The following values of the band gap and mean nearest-neighbour distance refer to 10 crystals of space group Pmn2_1 and were obtained from optB88-vdW calculations performed with CP2K. While the other quantities are calculated, the mean atomic mass is fixed by the chemical formula.

| crystal | band gap (eV) | mean atomic mass (u) | mean nearest-neighbour distance (Å) |
|---|---|---|---|
| WSe2 | 0.00 | 113.93 | 2.57 |
| GeSnTe2 | 0.34 | 111.63 | 2.91 |
| PbO | 1.81 | 111.60 | 2.28 |
| Sn2AsF | 0.50 | 82.83 | 2.54 |
| SnPbCl4 | 3.33 | 77.95 | 2.84 |
| TiPtSi2 | 0.00 | 74.78 | 2.53 |
| Sn2PF | 0.71 | 71.85 | 2.49 |
| HfNF | 2.80 | 70.50 | 2.09 |
| Ga2AsN | 0.00 | 57.09 | 2.12 |
| SiCN2 | 1.84 | 17.03 | 1.55 |

With 2.91 Å, GeSnTe2 shows the largest mean nearest-neighbour distance of the set, while SiCN2, with 1.55 Å, shows the smallest. Crystals with a higher mean atomic mass tend, on the whole, to have a larger mean nearest-neighbour distance as well. The tendency does not hold for PbO and SnPbCl4. With a mean atomic mass of 111.60 u, PbO exceeds SnPbCl4 (77.95 u) in this respect, but its mean nearest-neighbour distance of 2.28 Å is smaller than that of SnPbCl4, which is 2.84 Å. Although the mean atomic mass of GeSnTe2 (111.63 u) is close to that of PbO (111.60 u), their mean nearest-neighbour distance values, 2.91 Å and 2.28 Å, are distinctly different.